Each row of the table corresponds to one of 14 point defects in crystals that contain cobalt and gives its distance to the site's neighbours and maximum atomic spin moment. The values were calculated with PBE using the unnamed code.

| crystal | crystal structure | defect | mean distance to neighbours (Å) | max. spin moment of an atom (μB) |
|---|---|---|---|---|
| Co3RuSi4 | R3 | 6.25% Bi | 2.75 | 0.3 |
| FeCoPd2 | Pmmm | Mn-doped, cell of 32 atoms | 2.71 | 3.7 |
| Mn3Co3Pt2 | P4mm | 25% Au | 2.67 | 3.6 |
| Co3RuSi3Ge | R3 | Pt-doped, cell of 32 atoms | 2.66 | 0.2 |
| CrCo2Si | Heusler | Sn-doped, cell of 32 atoms | 2.57 | 2.1 |
| CoSi | CsCl type | Ag-doped, cell of 32 atoms | 2.56 | 0.7 |
| Co5Pd2 | R-3m | 5% Ni | 2.55 | 1.9 |
| Fe5Co2 | Fmmm | 12.5% Pt, +1.2% biaxial strain in the (001) plane | 2.53 | 2.7 |
| MnFe6Co | P4/mmm | Cu-doped, cell of 32 atoms | 2.49 | 2.4 |
| TaCo2 | cubic Laves | Pd-doped, cell of 24 atoms | 2.47 | 0.4 |
| Co3Cu3Se2S4 | P3m1 | Zn-doped, cell of 36 atoms | 2.38 | 0.9 |
| LiCoO2 | R-3m | 12.5% Pb, +2% biaxial strain in the (0001) plane | 2.36 | 0.1 |
| Ba2CoH6O6 | P2_1/c | Cr-doped, cell of 60 atoms | 2.03 | 3.0 |
| TiCoO3 | R-3 | Nb-doped, cell of 40 atoms | 2.02 | 2.4 |

In this table, the maximum atomic spin moment and the distance to the site's neighbours show no clear relation to each other. Averaged over the 3 crystals that contain iron, the maximum atomic spin moment is 2.9 μB. For the remaining crystals the mean is 1.4 μB.